Below are 6 crystals of the Cu3Au type that contain tellurium with their density and volume per atom. The values were calculated with r2SCAN, using VASP. The mean atomic mass column comes from the formula, not from the calculations.

| crystal | mean atomic mass (u) | density (g/cm³) | volume per atom (Å³) |
|---|---|---|---|
| HfTe3 | 140.32 | 8.856 | 26.3 |
| BiTe3 | 147.94 | 8.319 | 29.5 |
| Te3Se | 115.44 | 7.325 | 26.2 |
| Te3S | 103.71 | 6.861 | 25.1 |
| TeSe3 | 91.13 | 6.809 | 22.2 |
| Si3Te | 52.96 | 4.612 | 19.1 |

Of the crystals in the table, HfTe3 has the highest density, 8.856 g/cm³, and Si3Te the lowest density, 4.612 g/cm³. Crystals with a higher density mostly have a larger volume per atom as well, though not without exceptions. An exception is HfTe3: its density is higher than that of BiTe3 (8.856 g/cm³ against 8.319 g/cm³), yet its volume per atom is smaller (26.3 Å³ against 29.5 Å³). Dividing the mean atomic mass (in u) by the volume per atom (in Å³) and multiplying by 1.6605 gives the density in g/cm³.